Calculations with PBEsol in the unnamed code gave the longitudinal speed of sound, elastic constant C44, estimated Vickers hardness and band gap of 6 crystals of space group P-4m2, which are collected in the table.

\begin{tabular}{lrrrr}
\hline
crystal & longitudinal speed of sound (km/s) & C44 (GPa) & estimated Vickers hardness (GPa) & band gap (eV) \\
\hline
In2AsP & 4.342 & 37.8 & 4 & 0.00 \\
In2SbAs & 3.724 & 29.3 & 3 & 0.00 \\
GaIn3As2N2 & 4.414 & 34.9 & 4 & 0.00 \\
GaInAsP & 4.813 & 46.3 & 6 & 0.38 \\
AlGa3Sb4 & 4.230 & 38.7 & 5 & 0.28 \\
AlInAs2 & 4.722 & 42.1 & 5 & 0.64 \\
\hline
\end{tabular}

In general, the band gap is larger where the elastic constant C44 is higher. Against the tendency, GaInAsP shows a higher elastic constant C44 than AlInAs2 (46.3 GPa against 42.1 GPa) together with a smaller band gap (0.38 eV against 0.64 eV).